Crystals of space group Cm that contain oxygen and their computed band gaps

Calculations with PBEsol in the unnamed plane-wave code supply the band gaps of 11 crystals of space group Cm that contain oxygen, and the table collects the results. Unlike the other columns, the mean atomic mass is not computed from the calculations. It is fixed by the formula alone.

```json
[
  {"crystal": "La5LuO9", "mean atomic mass (u)": 68, "band gap (eV)": 3.82},
  {"crystal": "Ta3NbO8", "mean atomic mass (u)": 64, "band gap (eV)": 0.00},
  {"crystal": "Sr3Cu2PbO6", "mean atomic mass (u)": 58, "band gap (eV)": 0.00},
  {"crystal": "Ta3NbO10", "mean atomic mass (u)": 57, "band gap (eV)": 1.92},
  {"crystal": "MgCd2CoO4", "mean atomic mass (u)": 47, "band gap (eV)": 0.00},
  {"crystal": "TiTaNb2O8", "mean atomic mass (u)": 45, "band gap (eV)": 0.00},
  {"crystal": "TaVO5", "mean atomic mass (u)": 45, "band gap (eV)": 1.70},
  {"crystal": "Na5In3O4", "mean atomic mass (u)": 44, "band gap (eV)": 0.00},
  {"crystal": "LaScNb2O8", "mean atomic mass (u)": 41, "band gap (eV)": 2.93},
  {"crystal": "ZnSiO3", "mean atomic mass (u)": 28, "band gap (eV)": 1.06},
  {"crystal": "Li4Co3OF8", "mean atomic mass (u)": 23, "band gap (eV)": 0.17}
]
```

No clear trend emerges when the mean atomic mass is set against the band gap for the crystals listed here. It is worth remembering that PBEsol usually gives band gaps that are smaller than those measured.